Computed maximum shift of a host atom and density of states near the Fermi level across lanthanum vacancies

Below are 9 lanthanum vacancies with their maximum shift of a host atom and density of states near the Fermi level. Each value was computed in VASP 6.6.1 at the PBEsol level.

| crystal | crystal structure | defect | max. shift of a host atom (Å) | DOS within 0.4 eV of the Fermi level (states/eV per atom) |
|---|---|---|---|---|
| LaB6 | Pm-3m | La vacancy, cell of 27 atoms | 0.01 | 0.062 |
| La3Al11 | Immm | La vacancy (site 2 of 2), cell of 27 atoms | 0.10 | 0.369 |
| LaCo2B2 | I4/mmm | La vacancy, cell of 24 atoms | 0.21 | 0.422 |
| LaAgSb2 | P4/nmm | La vacancy, cell of 31 atoms | 0.05 | 0.440 |
| La2MgNi2 | P4/mbm | La vacancy, cell of 29 atoms | 0.21 | 0.726 |
| LaCo2P2 | I4/mmm | La vacancy, cell of 24 atoms | 0.13 | 0.782 |
| LaScIr4 | F-43m | La vacancy, cell of 23 atoms | 0.66 | 0.805 |
| LaMnSi | P4/nmm | La vacancy, cell of 23 atoms | 0.15 | 0.909 |
| LaMgNi4 | F-43m | La vacancy, cell of 23 atoms | 0.74 | 0.969 |

Of all entries, the La vacancy in LaMgNi4 shows the largest maximum shift of a host atom, 0.74 Å. At the other end is the La vacancy in LaB6, with 0.01 Å. A higher density of states near the Fermi level usually goes with a larger maximum shift of a host atom in this table. Not all pairs follow the trend. The La vacancy in LaCo2P2 has a higher density of states near the Fermi level than the La vacancy in LaCo2B2 (0.782 states/eV per atom vs. 0.422 states/eV per atom). Its maximum shift of a host atom is smaller, though: 0.13 Å vs. 0.21 Å.